Films that contain arsenic: mean nearest-neighbour distance, density of states near the Fermi level, surface energy and band gap

For 11 films that contain arsenic, we calculated the mean nearest-neighbour distance, density of states near the Fermi level, surface energy and band gap with PBE, using Quantum ESPRESSO. The results are collected in the table that follows.

```
crystal	crystal structure	film	mean nearest-neighbour distance (Å)	DOS within 0.2 eV of the Fermi level (states/eV per atom)	surface energy (J/m²)	band gap (eV)
BaNi2As2(110)	C2/m	11.8 Å	2.499	0.6	0.57	0.000
LaZn2InAs(100)	P4/nmm	7.1 Å	2.777	0.5	0.59	0.000
B3AsN2(100)	C2/m	5.4 Å	1.598	0.1	0.11	0.000
CoPdAs(010)	Pnma	5.5 Å	2.385	0.8	1.33	0.000
TiAs(11-20)	P6_3/mmc	3.7 Å	2.509	0.7	0.91	0.000
CaNi2As2(100)	I4/mmm	8.2 Å	2.449	0.6	0.90	0.000
CoNiAs2(11-20)	P-3m1	7.2 Å	2.329	0.6	0.98	0.000
RbRuMoAs2(100)	I-4m2	5.8 Å	2.709	1.1	1.11	0.000
HfGaNi2As(100)	I4mm	3.8 Å	2.306	0.6	1.26	0.000
Nb2AsP(010)	Imm2	5.2 Å	2.519	0.9	2.47	0.000
Ga3AsN2(100)	I-4m2	7.0 Å	2.022	0.1	0.68	0.000
```

Of all the crystals in the table, Nb2AsP(010) has the highest surface energy, at 2.47 J/m², and B3AsN2(100) has the lowest, at 0.11 J/m². Crystals with a higher surface energy tend to have a higher density of states near the Fermi level as well. Compare HfGaNi2As(100) and TiAs(11-20): the surface energy is higher for HfGaNi2As(100) (1.26 J/m², against 0.91 J/m²), while the density of states near the Fermi level is lower (0.6 states/eV per atom, against 0.7 states/eV per atom).